# Overview of band gap and surface energy in films with (11-20) faces

This table lists the band gap and surface energy of 14 films with (11-20) faces, as calculated with PBE in Quantum ESPRESSO 7.5.

| crystal | crystal structure | film | band gap (eV) | surface energy (J/m²) |
|---|---|---|---|---|
| ZnCdSe2(11-20) | P3m1 | 10.5 Å | 1.51 | 0.2 |
| Na3Li3Bi2(11-20) | P-6m2 | 5.2 Å | 0.41 | 0.3 |
| BeTe(11-20) | wurtzite | 8.0 Å | 2.43 | 0.4 |
| In4AsP2N(11-20) | R3m | 8.2 Å | 0.73 | 0.4 |
| GaInAs2(11-20) | P3m1 | 8.4 Å | 1.11 | 0.4 |
| Mg2PCl(11-20) | P3m1 | 7.9 Å | 1.53 | 0.6 |
| RhGe(11-20) | wurtzite | 7.4 Å | 0.00 | 0.7 |
| GaP(11-20) | R-3m | 3.9 Å | 0.72 | 0.7 |
| CoNi2Si6(11-20) | P-3m1 | 3.8 Å | 0.00 | 1.4 |
| FeNi(11-20) | WC type | 6.3 Å | 0.00 | 2.2 |
| SiC(11-20) | R-3m | 4.6 Å | 0.00 | 2.3 |
| MoN(11-20) | P6_3/mmc | 7.2 Å | 0.00 | 2.3 |
| HfWN2(11-20) | P-6m2 | 5.9 Å | 0.00 | 2.3 |
| TaNbC2(11-20) | P-6m2 | 6.2 Å | 0.00 | 3.3 |

The table shows a tendency for a larger band gap to go along with a lower surface energy. One exception is Mg2PCl(11-20): its band gap is larger than that of Na3Li3Bi2(11-20) (1.53 eV against 0.41 eV), yet its surface energy is higher (0.6 J/m² against 0.3 J/m²). Another such case involves BeTe(11-20) and ZnCdSe2(11-20). Although the band gap of BeTe(11-20) (2.43 eV) is larger than that of ZnCdSe2(11-20) (1.51 eV), the surface energy of BeTe(11-20) is higher, at 0.4 J/m² compared with 0.2 J/m². Surface energy ranges from 0.2 J/m² for ZnCdSe2(11-20) to 3.3 J/m² for TaNbC2(11-20).